Crystals that contain lithium: band gap and volume per atom

Calculated values of band gap and volume per atom for 10 crystals that contain lithium follow. All runs used r2SCAN+D3(BJ) in GPAW 26.7.0.

\begin{tabular}{lrrr}
\hline
crystal & structure & band gap (eV) & volume per atom (Å³) \\
\hline
Li3BrCl2 & I4/mmm & 6.666 & 17.62 \\
LiI & rock salt & 5.008 & 26.50 \\
Na3LiBr2Cl2 & Cmm2 & 4.974 & 28.83 \\
CsRbLiInCl6 & F-43m & 3.599 & 26.28 \\
CsLiS & P4/nmm & 2.857 & 25.50 \\
Li2AlGaC2 & P-4m2 & 1.261 & 9.94 \\
Li3P & P6/mmm & 1.251 & 19.37 \\
LiAuI4 & P2\_1/c & 0.717 & 33.58 \\
Li2TlSb & Heusler & 0.442 & 21.13 \\
Li3In & Fm-3m & 0.000 & 17.67 \\
\hline
\end{tabular}

The volume per atom ranges from 9.94 Å³ for Li2AlGaC2 to 33.58 Å³ for LiAuI4. No clear trend links volume per atom and band gap across these crystals. Li3BrCl2 (17.62 Å³) and Li3In (17.67 Å³) nearly match in volume per atom. In band gap they differ clearly, 6.666 eV against 0.000 eV.